Using GPAW at the PBE level, we calculated the work function and density of states near the Fermi level of 19 films that contain carbon. The table summarizes the results.

```
crystal           crystal structure                    film  work function (eV)  DOS within 0.2 eV of the Fermi level (states/eV per atom)
HfC(001)                  rock salt                   4.6 Å                3.09                                                       0.13
NbInC2(0001)                      –  9 Å, In at the surface                3.65                                                       0.19
Si5C(11-20)                       –  7 Å, Si at the surface                4.86                                                       0.20
TaSiC2(11-20)                P6_3mc                   8.1 Å                4.04                                                       0.22
TaNb2C3(10-10)                P-3m1                   8.2 Å                4.08                                                       0.38
ZrTaCN(11-20)                  P3m1                   6.3 Å                3.65                                                       0.48
HfTa3V2C6(11-20)                  –  9 Å, Hf at the surface                3.69                                                       0.48
TaC(11-20)                  WC type                   6.1 Å                3.96                                                       0.50
Nb2WCN2(010)                   Amm2                   8.9 Å                3.83                                                       0.51
Ti3CN2(10-10)                 P-3m1                   5.2 Å                3.81                                                       0.51
Mo4PC3(10-10)                     –  10 Å, P at the surface                4.99                                                       0.54
TiMoC2(10-10)                  R-3m                   5.3 Å                4.16                                                       0.54
NbWMoC3(010)                   Amm2                   5.9 Å                4.18                                                       0.59
W3P2C(100)                        –   9 Å, C at the surface                4.98                                                       0.61
Ta4W2C3(10-10)                    –   8 Å, W at the surface                4.05                                                       0.64
NbVC2(110)                   P4/mmm                   6.5 Å                3.74                                                       0.64
Fe3C2(110)                   I4/mmm                   4.0 Å                4.85                                                       0.65
Hf4CN(100)                     Cmmm                  11.4 Å                3.58                                                       0.68
Y2C(11-20)                     R-3m                   9.0 Å                2.75                                                       1.01
```

The data give no clear link between the density of states near the Fermi level and the work function. NbVC2(110) and Fe3C2(110) have nearly the same density of states near the Fermi level (0.64 states/eV per atom and 0.65 states/eV per atom) but clearly different work functions (3.74 eV and 4.85 eV).